**Crystals that contain platinum and their calculated mean nearest-neighbour distance, elastic constant C12 and minimum optical phonon frequency**

For 7 crystals that contain platinum, the table gives the mean nearest-neighbour distance, elastic constant C12 and minimum optical phonon frequency. These are calculated values, obtained with PET-OMat-S in UPET. The mean atomic mass is not a result of the calculations. It follows directly from the formula of each crystal.

| crystal | mean nearest-neighbour distance (Å) | C12 (GPa) | mean atomic mass (u) | min. optical phonon at Γ (cm⁻¹) |
|---|---|---|---|---|
| Co3Pt2Si10 (R-3m) | 2.3399 | 101.9 | 57 | 27 |
| AgPdPt4Sn2 (R3m) | 2.7693 | 149.5 | 154 | 27 |
| Ag2PtIr (P4/mmm) | 2.7407 | 118.5 | 151 | 53 |
| CoPt2Si6 (I4/mmm) | 2.4172 | 92.2 | 69 | 66 |
| FeNiPt (P3m1) | 2.5429 | 143.2 | 103 | 85 |
| CoCuPt (half-Heusler) | 2.4432 | 142.0 | 106 | 134 |
| Cu3Pt (Cu3Au type) | 2.6283 | 150.9 | 96 | 139 |

There is a tendency for the elastic constant C12 and the mean nearest-neighbour distance to rise together: crystals with a higher elastic constant C12 usually have a larger mean nearest-neighbour distance. One exception: FeNiPt has a higher elastic constant C12 than Ag2PtIr (143.2 GPa against 118.5 GPa), while its mean nearest-neighbour distance is smaller (2.5429 Å against 2.7407 Å). Of all the crystals in the table, Cu3Pt has the highest elastic constant C12, 150.9 GPa, and CoPt2Si6 the lowest, 92.2 GPa.